The following table gives calculated values for the effective electron mass, volume per atom and formation energy of 9 crystals that contain germanium. The calculations were carried out in VASP with r2SCAN+rVV10.

| crystal | structure | electron mass (mₑ) | volume per atom (Å³) | formation energy (eV/atom) |
|---|---|---|---|---|
| HfTi2GeO8 | Pmm2 | 0.5 | 10.774 | −3.010 |
| Y2Ge2O5 | P-3m1 | 0.4 | 14.492 | −2.307 |
| Ge3Sn5O8 | Cm | 0.4 | 16.392 | −1.240 |
| HfSi4GeN8 | R3m | 0.3 | 9.410 | −1.012 |
| ScGeSbS4 | R3m | 1.0 | 22.454 | −0.947 |
| Ge5Sn3Se8 | P1 | 0.2 | 25.098 | −0.305 |
| Ge4Se3S | Cc | 0.3 | 22.914 | −0.240 |
| Ge2TeSe | P2_1/m | 0.2 | 26.069 | −0.097 |
| Ge4Te3Se | Pmc2_1 | 0.2 | 26.303 | −0.063 |

- Of the crystals in the table, Ge4Te3Se has the largest volume per atom, 26.303 Å³, and HfSi4GeN8 has the smallest, 9.410 Å³.
- There is a general tendency for the volume per atom to be larger where the formation energy is higher.
- The trend does not hold for HfSi4GeN8 and Y2Ge2O5. Although the formation energy of HfSi4GeN8 is higher (−1.012 eV/atom compared with −2.307 eV/atom), its volume per atom of 9.410 Å³ is smaller than the 14.492 Å³ of Y2Ge2O5.
- Averaged over the 4 crystals that contain selenium, the volume per atom comes to 25.096 Å³, compared with 14.704 Å³ for the others.